## Net spin moment per atom and volume per atom of crystals that contain cobalt

Here we look at 9 crystals that contain cobalt. Their net spin moment per atom and volume per atom, given in the table, come from calculations with PBE+U carried out in VASP 6.6.1.

```
crystal,net moment per atom (μB),volume per atom (Å³)
CdFeCoF6 (C2/c),0.778,13.59
NaCoCuO2 (Pnma),0.600,12.73
ZnCoRhO4 (P4_122),0.286,11.21
VCoF5 (C2/c),0.143,13.27
La5CoRe3O16 (P-1),0.040,13.20
RbAlCoF6 (Imma),0.000,14.75
LiNbCoO4 (P4_322),0.000,11.51
CoAgSn2O6 (C222),0.000,20.25
Co5CuO8 (R-3m),0.000,9.80
```

If we compare the volume per atom with the net spin moment per atom, no clear pattern emerges from these crystals.